### Calculated distance to the site's neighbours and density of states near the Fermi level for point defects in crystals that contain molybdenum

I ran PBEsol calculations in GPAW 26.7.0 for 9 point defects in crystals that contain molybdenum and collected their distance to the site's neighbours and density of states near the Fermi level in the table below.

```
crystal	crystal structure	defect	mean distance to neighbours (Å)	DOS within 0.4 eV of the Fermi level (states/eV per atom)
MoTe2	–	12.5% Bi, sheet	3.0814	0.42
GaMoAs	Fmm2	11.1% Sb, +0.8% biaxial strain in the (110) plane	2.9250	0.28
NbMo2	CdI2 type	Hf-doped, cell of 27 atoms	2.9232	0.92
NbMo	CsCl type	12.5% Hf	2.7968	0.79
MoGe2	Pnma	6.25% Si	2.7559	0.14
WMoTe4	–	4.17% P, sheet	2.4350	0.27
MoN	P6_3mc	12.5% Se	2.3910	0.43
WMoC2	Pmm2	25% B	2.2084	0.35
MoC	WC type	25% Fe	2.1280	0.30
```

Knowing the distance to the site's neighbours of a crystal in this set tells me little about its density of states near the Fermi level. I compared GaMoAs with 11.1% Sb and Hf-doped NbMo2: the distance to the site's neighbours is 2.9250 Å for GaMoAs with 11.1% Sb and 2.9232 Å for Hf-doped NbMo2, nearly equal, while the density of states near the Fermi level is 0.28 states/eV per atom for GaMoAs with 11.1% Sb and 0.92 states/eV per atom for Hf-doped NbMo2. No crystal in the table exceeds Hf-doped NbMo2 in density of states near the Fermi level (0.92 states/eV per atom), and none falls below MoGe2 with 6.25% Si (0.14 states/eV per atom).